**Table of crystals of space group P3m1 with minimum direct gap and mean nearest-neighbour distance**

The table holds 14 crystals of space group P3m1. It lists their minimum direct gap and mean nearest-neighbour distance. VASP 6.6.1 was used to compute these with LAK. Mean atomic mass is taken from the formula. It is not part of the computed results.

```
crystal   mean atomic mass (u)  minimum direct gap (eV)  mean nearest-neighbour distance (Å)
BaTiS3                   56.28                    1.045                                2.618
AlInAs2                  72.91                    1.205                                2.534
MgZnSeS                  50.18                    2.691                                2.451
Si5Ge7                   54.07                    0.792                                2.428
AlGaInP3                 50.74                    1.872                                2.413
Si2Ge                    42.93                    1.813                                2.392
Al2GaP3                  36.10                    2.917                                2.381
ScAlInN3                 38.13                    2.882                                2.189
MgSnN2                   42.76                    0.237                                2.054
AlGa5N6                  38.30                    2.607                                1.950
ScAlN2                   24.99                    3.629                                1.947
GaAlN2                   31.18                    3.649                                1.915
Si3GeC4                  25.62                    4.166                                1.900
ZnSiN2                   30.37                    1.381                                1.783
```

Crystals with a larger minimum direct gap mostly have a lower mean atomic mass. This is a tendency, not a strict rule. Compare MgZnSeS with ZnSiN2. The minimum direct gap is larger for MgZnSeS, at 2.691 eV against 1.381 eV. The mean atomic mass of MgZnSeS, 50.18 u, is nevertheless higher than that of ZnSiN2, 30.37 u. Of all crystals here, Si3GeC4 has the largest minimum direct gap. Its value is 4.166 eV. The smallest minimum direct gap is that of MgSnN2, at 0.237 eV.